### Results: minimum direct gap, electron affinity and ionisation energy of films that contain tin

This section reports the minimum direct gap, electron affinity and ionisation energy of 20 films that contain tin. The values were calculated with GPAW, using PBE0@PBE. These calculations start from structures relaxed with a different method, PBE.

```
crystal          crystal structure                   film  minimum direct gap (eV)  electron affinity (eV)  ionisation energy (eV)
SnPbTeS(11-20)                 R3m                  6.6 Å                    1.718                     3.6                     5.0
GeSnN2(010)                   Ima2                 11.7 Å                    2.347                     3.2                     5.1
SnPbSeS(11-20)                 R3m                  8.5 Å                    2.338                     3.0                     5.2
Ge2SnTe2S(010)                  Cm                  6.3 Å                    1.842                     3.7                     5.3
SnPbTeSe(11-20)                R3m                  4.5 Å                    2.369                     3.1                     5.4
CdSn2O3(100)                  C2/m                  9.1 Å                    3.083                     2.4                     5.4
SnPb2SeS2(010)                  Cm                  4.3 Å                    2.882                     2.7                     5.5
SnPbSe2(100)                P4/nmm                  4.3 Å                    2.661                     3.0                     5.5
SnS(110)                      Pnma                  3.8 Å                    2.341                     3.7                     6.0
Tl2CdSnTe4(100)              I-42m                  8.7 Å                    2.223                     4.0                     6.2
SnS2(001)                    Fd-3m                  7.9 Å                    2.563                     4.5                     7.0
Sn3S2O4(100)                     –  7 Å, S at the surface                    1.786                     5.3                     7.1
Ge2SnN4(010)                P2_1/m                  6.4 Å                    2.243                     4.9                     7.2
ZnSnO3(10-11)                  R-3                  8.9 Å                    3.484                     5.2                     8.6
CsKSnCl6(110)                F-43m                 11.1 Å                    4.757                     3.9                     8.7
HfSnO4(010)                 P2_1/m                  7.0 Å                    5.325                     3.6                     8.8
GeSnO4(100)                   Cmmm                  9.8 Å                    2.665                     6.8                     9.5
SnO2(100)                        –  7 Å, O at the surface                    3.843                     6.1                     9.6
Rb2SnF6(10-10)               P-3m1                 21.4 Å                    8.235                     1.5                     9.7
SnSiO4(110)                 C222_1                 15.8 Å                    5.219                     5.0                    10.0
```

In general, the minimum direct gap is larger where the ionisation energy is higher. This does not hold for Ge2SnN4(010) compared with CdSn2O3(100). With a higher ionisation energy, 7.2 eV versus 5.4 eV, Ge2SnN4(010) nonetheless has a smaller minimum direct gap, 2.243 eV versus 3.083 eV. For SnO2(100) and Rb2SnF6(10-10), the ionisation energies agree closely (9.6 eV and 9.7 eV), while the minimum direct gap is 3.843 eV for the first and 8.235 eV for the second.